Below are minimum direct gap, basal-plane phonon-limited hole mobility at 300 K and maximum zone-centre phonon frequency without LO shift for 8 crystals that contain antimony. They come from calculations with PBEsol, carried out in Quantum ESPRESSO. The mobility also draws on other calculations: HSE06 bands from VASP, and GGA electron–phonon couplings from Quantum ESPRESSO. The mean atomic mass column comes from the formulas, not from the calculations.

| crystal | structure | mean atomic mass (u) | minimum direct gap (eV) | basal-plane phonon-limited hole mobility at 300 K (cm²/(V s)) | max. phonon at Γ, no LO shift (cm⁻¹) |
|---|---|---|---|---|---|
| InBSbP | P3m1 | 69.59 | 0.5 | 872 | 658 |
| Al2SbP | P-4m2 | 51.67 | 0.5 | 764 | 385 |
| InBSbP | R3m | 69.59 | 0.7 | 1174 | 681 |
| GaBSbP | P3m1 | 58.32 | 0.8 | 2381 | 669 |
| AlSb | wurtzite | 74.37 | 1.0 | 1001 | 320 |
| Mg3Sb2 | P-3m1 | 63.29 | 1.1 | 114 | 248 |
| B3SbAs2 | P3m1 | 50.67 | 1.5 | 3680 | 689 |
| NaSbN2 | R-3m | 43.19 | 1.9 | 24 | 563 |

The basal-plane phonon-limited hole mobility at 300 K is highest for B3SbAs2, with 3680 cm²/(V s), and lowest for NaSbN2, with 24 cm²/(V s). Crystals with a higher maximum zone-centre phonon frequency without LO shift tend to have a higher basal-plane phonon-limited hole mobility at 300 K as well, though not in every case. The tendency does not hold for NaSbN2 and AlSb. Although NaSbN2 has the higher maximum zone-centre phonon frequency without LO shift, 563 cm⁻¹ compared with 320 cm⁻¹, its basal-plane phonon-limited hole mobility at 300 K of 24 cm²/(V s) is lower than the 1001 cm²/(V s) of AlSb.